# Calculated work function and density of states near the Fermi level for films with (11-20) faces

Below are work function and density of states near the Fermi level of 7 films with (11-20) faces. We calculated them with VASP at the PBEsol level.

```
crystal            crystal structure    film  work function (eV)  DOS within 0.2 eV of the Fermi level (states/eV per atom)
HfTiCN(11-20)                    R3m   7.8 Å                3.36                                                        0.3
InCuAgSn(11-20)                 P3m1   6.4 Å                4.26                                                        0.4
Ta2BP(11-20)                    R-3m  10.0 Å                4.50                                                        0.4
PdPt(11-20)                     R-3m   9.6 Å                5.12                                                        1.9
TiTaAl2Ru4(11-20)               R-3m  10.7 Å                4.65                                                        0.4
NiPdBi2(11-20)                 P-3m1   8.4 Å                4.40                                                        0.6
CoRuSi2Sb2(11-20)                R3m   8.3 Å                4.60                                                        0.6
```

- A higher density of states near the Fermi level mostly goes with a larger work function here.
- NiPdBi2(11-20) breaks the pattern when set beside TiTaAl2Ru4(11-20). Its density of states near the Fermi level is higher (0.6 states/eV per atom against 0.4 states/eV per atom). Its work function, however, is smaller (4.40 eV against 4.65 eV).
- The largest work function in the table belongs to PdPt(11-20), at 5.12 eV. The smallest belongs to HfTiCN(11-20), at 3.36 eV.